## On the volume per atom and formation energy of crystals that contain terbium

Calculations with PBE in VASP provide the volume per atom and formation energy of 11 crystals that contain terbium, which are set out in the table below. It should be kept in mind that the mean atomic mass is determined by the formula and is not an outcome of the calculations.

| crystal | structure | volume per atom (Å³) | formation energy (eV/atom) | mean atomic mass (u) |
|---|---|---|---|---|
| Tb2Mn12Si7 | P-6 | 13.8 | −0.397 | 55.89 |
| TbFe6Ge4 | P-6m2 | 14.3 | −0.204 | 71.32 |
| TbGa6Co6 | Immm | 13.7 | −0.323 | 71.61 |
| Tb3Co4P4 | Pmmm | 15.5 | −1.054 | 76.04 |
| TbGaNi | Pnma | 18.1 | −0.633 | 95.78 |
| Tb3Co6Sn5 | Immm | 18.5 | −0.347 | 101.71 |
| Tb4CrGa6Sn6 | Im-3m | 22.2 | −0.408 | 106.96 |
| Tb2Ni3Sn9 | Cmcm | 22.6 | −0.187 | 111.59 |
| Tb2ErCoGe2 | Pnma | 22.2 | −0.722 | 114.89 |
| Tb4NiSb | P4/mcc | 26.9 | −0.452 | 136.03 |
| Tb5MnBi3 | P6_3/mcm | 27.5 | −0.482 | 164.06 |

Within this set, Tb5MnBi3 has the largest volume per atom, at 27.5 Å³, whereas TbGa6Co6 has the smallest volume per atom, at 13.7 Å³. The volume per atom and the mean atomic mass broadly move together in this set, so that crystals with a larger volume per atom mostly show a higher mean atomic mass as well. The comparison between Tb2Mn12Si7 and TbGa6Co6 does not fit this picture. The volume per atom of Tb2Mn12Si7 is 13.8 Å³, larger than the 13.7 Å³ of TbGa6Co6, but the mean atomic mass of Tb2Mn12Si7 is lower, at 55.89 u compared with 71.61 u.

PBE usually gives volumes slightly larger than measured, and so densities that are slightly too low.